## Crystals that contain lithium: volume per atom and formation energy

We calculated volume per atom and formation energy for 10 crystals that contain lithium. The method was MACE-MPA-0. The program was MACE 0.3.16. The results are listed below.

\begin{tabular}{lrr}
\hline
crystal & volume per atom (Å³) & formation energy (eV/atom) \\
\hline
LiTi2Te4 (spinel) & 27.74 & -0.748 \\
BaLi2Si (Pmmn) & 24.91 & -0.276 \\
Li8Cd4PdSn3 (Pm-3m) & 18.04 & -0.337 \\
Li5LaSi4 (P4/m) & 17.14 & -0.110 \\
LiInO (C2/m) & 17.13 & -1.191 \\
LiVS2 (P-3m1) & 15.44 & -1.086 \\
LiBeAs (P4/nmm) & 14.44 & -0.486 \\
LiRh2Si2 (P4/mbm) & 13.61 & -0.759 \\
NaLiNb2O6 (R3m) & 13.11 & -2.563 \\
NaLiO (P4/nmm) & 10.46 & -1.599 \\
\hline
\end{tabular}

A higher formation energy tends to go with a larger volume per atom. Li5LaSi4 and LiTi2Te4 run against this tendency. The formation energy of Li5LaSi4 is higher, at -0.110 eV/atom against -0.748 eV/atom. Yet its volume per atom is smaller, at 17.14 Å³ against 27.74 Å³. LiBeAs and LiInO are a further exception. LiBeAs has the higher formation energy, at -0.486 eV/atom against -1.191 eV/atom. Its volume per atom is still smaller, at 14.44 Å³ against 17.13 Å³.